# Crystals that contain magnesium and their calculated longitudinal speed of sound and mean nearest-neighbour distance

The table below collects the longitudinal speed of sound and mean nearest-neighbour distance of 11 crystals that contain magnesium, all of which were calculated at the PET-OMAD-S level with UPET 0.3.1.

```
crystal    structure  longitudinal speed of sound (km/s)  mean nearest-neighbour distance (Å)
MgTl       CsCl type                                2.54                                3.127
MgCdTe2          R3m                                3.31                                2.797
Mg3CdTe4          Cm                                3.48                                2.788
Mg4Te3S           Cm                                3.91                                2.621
MgPd          P4/mmm                                4.62                                2.729
Ca3MgGe2       Pn-3m                                4.69                                3.017
MgZnCdS3        P3m1                                4.88                                2.397
Mg3As2          C2/m                                4.96                                2.662
Mg5TeSeS3         Cm                                5.81                                2.569
Mg4TeS3        Pm-3m                                6.04                                2.701
MgS           P6_3mc                                6.12                                2.445
```

Taken together, the entries show the longitudinal speed of sound falling as the mean nearest-neighbour distance grows in most cases, so that a larger mean nearest-neighbour distance mostly goes with a lower longitudinal speed of sound. One pair that goes against it is Mg4TeS3 and MgZnCdS3. Although Mg4TeS3 has the larger mean nearest-neighbour distance, 2.701 Å compared with 2.397 Å, its longitudinal speed of sound of 6.04 km/s is higher than the 4.88 km/s of MgZnCdS3. The largest mean nearest-neighbour distance in the set belongs to MgTl (3.127 Å), and the smallest to MgZnCdS3 (2.397 Å).